We calculated the mean nearest-neighbour distance and surface energy of 7 films that contain aluminium with PET-MAD-S 1.6+D3(BJ), using UPET 0.3.1. The results are shown in the table below.

```
crystal           crystal structure    film  mean nearest-neighbour distance (Å)  surface energy (J/m²)
NbAlO4(100)                    C2/m  11.7 Å                               1.8582                  1.716
AlGa3As3P(11-20)                R3m   4.0 Å                               2.3629                  0.747
AlGa2As3(010)                Cmc2_1   6.9 Å                               2.3927                  0.781
Al4BSb5(100)                   Imm2   4.2 Å                               2.4616                  0.675
AlGa2Sb2As(100)                Imm2   4.3 Å                               2.5168                  0.654
AlAgTe2(110)                  I-42d  13.2 Å                               2.6303                  0.457
AlIn4Sb5(100)                  Imm2   4.6 Å                               2.7248                  0.523
```

Among these crystals, the mean nearest-neighbour distance is largest for AlIn4Sb5(100), where it reaches 2.7248 Å. It is smallest for NbAlO4(100), at 1.8582 Å. As a rule, crystals with a larger mean nearest-neighbour distance have a lower surface energy, though the rule does not hold in every case. We can see an exception when we compare AlGa2As3(010) with AlGa3As3P(11-20). AlGa2As3(010) has the larger mean nearest-neighbour distance (2.3927 Å against 2.3629 Å), and yet its surface energy of 0.781 J/m² is higher than the 0.747 J/m² of AlGa3As3P(11-20).